The following table collects lattice parameter a and density for 18 crystals of space group P3m1 that contain nitrogen. These are calculated values, obtained with PBEsol using GPAW 26.7.0. Unlike the other columns, the mean atomic mass does not come from the calculations but from the formula of each crystal.

```
crystal      a (Å)  density (g/cm³)  mean atomic mass (u)
Al2InAsN2     3.50              4.8                  45.3
InBPN         3.34              5.2                  42.7
In3BN4        3.33              6.5                  51.4
ZrHf2C2N      3.25             11.1                  81.0
Hg2SiGeN4     3.18              8.9                  69.7
HfTiRuN3      3.18             10.1                  61.6
NbRuN         3.18              9.2                  69.3
ZrWN          3.13             11.7                  96.4
NbCrN2        3.12              6.3                  43.2
ScAlInN3      3.12              5.9                  38.1
CdSiN2        3.12              5.8                  42.1
Al6SbN5       3.11              3.8                  29.5
NbMoN         3.08              8.8                  67.6
TaMoN2        3.07             10.3                  76.2
Ti2Nb3VN6     3.01              7.2                  42.5
Ti2NbVCr2N6   2.97              6.5                  35.6
TaNb2CN2      2.96             10.4                  67.8
Nb2Mo2CN3     2.88              8.7                  54.0
```

Among the crystals in the table, Al2InAsN2 has the largest lattice parameter a (3.50 Å), and Nb2Mo2CN3 has the smallest lattice parameter a (2.88 Å). No clear connection between the lattice parameter a and the mean atomic mass can be seen among the crystals listed. The mean lattice parameter a is 3.32 Å for the 4 crystals that contain indium, and 3.09 Å for those that do not. A similar lattice parameter a does not mean a similar mean atomic mass. ZrWN (3.13 Å) and ScAlInN3 (3.12 Å) show this, with mean atomic masses of 96.4 u and 38.1 u.